## Calculated mean nearest-neighbour distances for crystals that contain nickel

The table below lists the mean nearest-neighbour distances of 12 crystals that contain nickel, calculated with WC in SIESTA. Note the mean atomic mass column: it comes straight from the formula rather than from the calculations.

\begin{tabular}{lrrr}
\hline
crystal & structure & mean atomic mass (u) & mean nearest-neighbour distance (Å) \\
\hline
NiCuAgSn & F-43m & 87.20 & 2.69 \\
NiTe & NiAs type & 93.15 & 2.64 \\
NiW & P4/mmm & 121.27 & 2.63 \\
NiMo & P2/m & 77.32 & 2.57 \\
AlNiCu2Ag & Pm & 64.13 & 2.55 \\
Ni3Si & Cu3Au type & 51.04 & 2.46 \\
NiCu & P4/nmm & 61.12 & 2.45 \\
HfNiSi2 & Pmn2\_1 & 73.34 & 2.45 \\
MgNi4Ge & P-6m2 & 55.28 & 2.39 \\
Ni2Ge & Pnma & 63.34 & 2.37 \\
Ni2SiGe & P2\_1/c & 54.53 & 2.31 \\
FeNiB2 & Pmc2\_1 & 34.04 & 1.96 \\
\hline
\end{tabular}

As the mean atomic mass becomes higher, the mean nearest-neighbour distance mostly becomes larger too, with some exceptions. The trend does not hold everywhere. Compare Ni2Ge and Ni3Si, with a mean atomic mass of 63.34 u and 51.04 u respectively. Although Ni2Ge has the higher mean atomic mass, its mean nearest-neighbour distance of 2.37 Å is smaller than the 2.46 Å found for Ni3Si. Comparing NiW with NiCuAgSn gives another counter-example: the mean atomic mass of NiW is 121.27 u and that of NiCuAgSn is 87.20 u, so NiW has the higher mean atomic mass, but its mean nearest-neighbour distance is smaller, at 2.63 Å against 2.69 Å. Of the crystals in the table, NiCuAgSn has the largest mean nearest-neighbour distance (2.69 Å) and FeNiB2 the smallest mean nearest-neighbour distance (1.96 Å).